# Table of band gaps: crystals that contain selenium

This table holds calculated band gaps for 7 crystals that contain selenium. The method is PW91, and the program is Quantum ESPRESSO 7.5. The structures used here were relaxed with PBEsol in advance. The column of mean atomic mass follows directly from each formula. Some of these crystals exist only on paper, and calculations like these do not show which can be made.

| crystal | structure | mean atomic mass (u) | band gap (eV) |
|---|---|---|---|
| MgGeSeS | R3m | 52.0 | 0.899 |
| MgSnSeS | R3m | 63.5 | 0.475 |
| MgPbSeS | R3m | 85.6 | 0.789 |
| AlTlSe2 | I4/mcm | 97.3 | 0.422 |
| InTlSe2 | I4/mcm | 119.3 | 0.476 |
| AgAuSe | Cmcm | 127.9 | 0.000 |
| Pb2SeS | P4/nmm | 131.4 | 0.249 |

Band gap ranges from 0.000 eV for AgAuSe to 0.899 eV for MgGeSeS. As mean atomic mass rises, band gap mostly falls. Against this tendency, the mean atomic mass of MgPbSeS exceeds that of MgSnSeS (85.6 u against 63.5 u), while its band gap is larger: 0.789 eV against 0.475 eV. Replacing one element by its heavier group neighbours gives no steady trend in band gap: MgGeSeS 0.899 eV, MgSnSeS 0.475 eV, MgPbSeS 0.789 eV. The 3 crystals that contain magnesium have a mean band gap of 0.721 eV. The others average 0.287 eV.